# On the shear modulus, density and elastic constant C33 of crystals that contain gadolinium

The following table lists 10 crystals that contain gadolinium together with their shear modulus, density and elastic constant C33, values that were obtained from SevenNet-0 calculations carried out in SevenNet 0.13.0.

| crystal | structure | shear modulus (GPa) | density (g/cm³) | C33 (GPa) |
|---|---|---|---|---|
| Gd2GaAu2As | P-6m2 | 19.43 | 10.7 | 83 |
| LaGdO3 | P3m1 | 28.67 | 7.3 | 141 |
| GdPtBi | P4_2/mmc | 20.85 | 11.6 | 139 |
| Gd2GaAu2P | P-6m2 | 19.88 | 10.4 | 93 |
| NaGdSeS | R3m | 20.61 | 4.8 | 54 |
| GdScTe2 | R-3m | 22.96 | 6.8 | 67 |
| LaGdAs2O8 | I-4m2 | 39.32 | 5.4 | 262 |
| LaGdP2O8 | I-4m2 | 39.88 | 5.0 | 302 |
| GdGaO3 | R3c | 62.90 | 7.7 | 139 |
| SrGdCu10 | P6/mmm | 32.91 | 7.8 | 165 |

Looking across the table, the elastic constant C33 is mostly higher where the shear modulus is higher, even if this does not hold for every pair of crystals. An exception can be seen in GdGaO3 compared with SrGdCu10, since GdGaO3 has a higher shear modulus (62.90 GPa as opposed to 32.91 GPa) but a lower elastic constant C33 (139 GPa as opposed to 165 GPa). Averaging the shear modulus separately gives 42.69 GPa for the 4 crystals that contain oxygen and 22.77 GPa for the rest of the table.